We calculated the density and volume per atom of 13 crystals that contain silicon with PBE+D3(BJ), using VASP 6.6.1. The results are shown in the table below. Unlike the other columns, the mean atomic mass needs no calculation of this kind. We can work it out from the formula alone.

```
crystal,structure,density (g/cm³),volume per atom (Å³),mean atomic mass (u)
SiC2,CdI2 type,2.5,11.4,17.37
SiO2,P3_121,2.6,12.6,20.03
SiC,wurtzite,3.2,10.3,20.05
Si16N,P1,2.4,18.8,27.26
VSi2,P6_222,4.8,12.2,35.70
FeSi2,P4/mmm,5.1,12.1,37.34
ZnGaSiH,P3m1,4.5,15.3,41.05
NbSi2,P6_222,5.8,14.2,49.69
SiGe,R-3m,3.9,21.4,50.36
Ni3Si,Cu3Au type,8.2,10.4,51.04
TaSi2,P6_222,9.2,14.2,79.04
WSi2,P6_222,10.1,13.2,80.00
BaSi,Cmcm,4.5,30.5,82.71
```

The density spans a range from 2.4 g/cm³ for Si16N up to 10.1 g/cm³ for WSi2. These are the lowest and highest values in the table. There is a tendency in the table: where the mean atomic mass is higher, the density is usually higher as well. It is a tendency, not a strict law, so some crystals may not follow it. One exception is given by BaSi and NbSi2, with values of mean atomic mass of 82.71 u and 49.69 u and values of density of 4.5 g/cm³ and 5.8 g/cm³. Here the crystal with the higher mean atomic mass, BaSi, has the lower density. Why is BaSi the less dense of the two, even though its atoms are heavier? The answer is the room they take up. The volume per atom is 30.5 Å³ for BaSi, against 14.2 Å³ for NbSi2. Density is the mean atomic mass divided by the volume per atom, so the extra room more than makes up for the heavier atoms. A simple series shows a clear trend. In VSi2 4.8 g/cm³, NbSi2 5.8 g/cm³, TaSi2 9.2 g/cm³, one element is replaced by the next one down its group, and each replacement raises the density.